**Calculated mean nearest-neighbour distance, density of states near the Fermi level and phonon-limited resistivity at 300 K of crystals of three elements**

Listed below are 8 crystals of three elements with their mean nearest-neighbour distance, density of states near the Fermi level and phonon-limited resistivity at 300 K. These are calculated values, obtained with r2SCAN in the unnamed code.

```
crystal  structure  mean nearest-neighbour distance (Å)  DOS within 0.2 eV of the Fermi level (states/eV per atom)  resistivity from phonons at 300 K (μΩ cm)
TiNbN2        Pmm2                                2.176                                                      0.587                                         36
Zr3TiN4      Pm-3m                                2.259                                                      0.392                                         23
Ti4BN3       Pm-3m                                2.145                                                      0.344                                         26
HfTiN2       P-6m2                                2.184                                                      0.273                                         24
NbW2Si6       Fmmm                                2.620                                                      0.256                                         17
InCuPd2     I4/mmm                                2.737                                                      0.237                                          4
Zr3C2N       P-3m1                                2.316                                                      0.167                                         12
W2Si3Ge       P4mm                                2.590                                                      0.083                                         12
```

The phonon-limited resistivity at 300 K and the mean nearest-neighbour distance tend to move in opposite directions: crystals with a higher phonon-limited resistivity at 300 K mostly show a smaller mean nearest-neighbour distance. For NbW2Si6 and Zr3C2N the tendency is reversed. The phonon-limited resistivity at 300 K is 17 μΩ cm for NbW2Si6 and 12 μΩ cm for Zr3C2N, while the mean nearest-neighbour distance is 2.620 Å and 2.316 Å, so that the mean nearest-neighbour distance of NbW2Si6 is larger despite its higher phonon-limited resistivity at 300 K.